Table of longitudinal speed of sound, elastic constant C44 and formation energy for crystals of two elements

The table lists longitudinal speed of sound, elastic constant C44 and formation energy for 11 crystals of two elements. All values were calculated at the PET-OMAD-S level with UPET 0.3.1.

\begin{tabular}{lrrrr}
\hline
crystal & structure & longitudinal speed of sound (km/s) & C44 (GPa) & formation energy (eV/atom) \\
\hline
Ge7Pb3 & R3m & 3.3 & 17.6 & 0.2147 \\
W2Ge3 & I4/mmm & 4.9 & 53.4 & 0.1327 \\
CuIr & WC type & 4.8 & 67.8 & 0.0996 \\
Ga13Ge2 & R-3m & 3.7 & 17.2 & 0.0847 \\
Sb3Se8 & R-3 & 3.2 & 25.7 & -0.0576 \\
SrMg2 & P6\_3/mmc & 4.1 & 11.6 & -0.1081 \\
Pd8Mo & I4/mmm & 5.0 & 95.8 & -0.1199 \\
HgS & P6\_3mc & 3.2 & 11.4 & -0.1887 \\
LaAg2 & cubic Laves & 3.2 & 14.2 & -0.2676 \\
KBi2 & cubic Laves & 2.5 & 13.8 & -0.3258 \\
K2Te & antifluorite & 2.9 & 6.4 & -1.0009 \\
\hline
\end{tabular}

The largest value of elastic constant C44 belongs to Pd8Mo (95.8 GPa), the smallest to K2Te (6.4 GPa). In most cases, the higher the longitudinal speed of sound, the higher the elastic constant C44. The tendency does not hold for SrMg2 compared with Sb3Se8. Although SrMg2 has the higher longitudinal speed of sound (4.1 km/s, against 3.2 km/s for Sb3Se8), its elastic constant C44 of 11.6 GPa is lower than the 25.7 GPa of Sb3Se8. Likewise, HgS (longitudinal speed of sound 3.2 km/s, elastic constant C44 11.4 GPa) and KBi2 (longitudinal speed of sound 2.5 km/s, elastic constant C44 13.8 GPa) do not follow the tendency: HgS has the higher longitudinal speed of sound, but its elastic constant C44 is lower.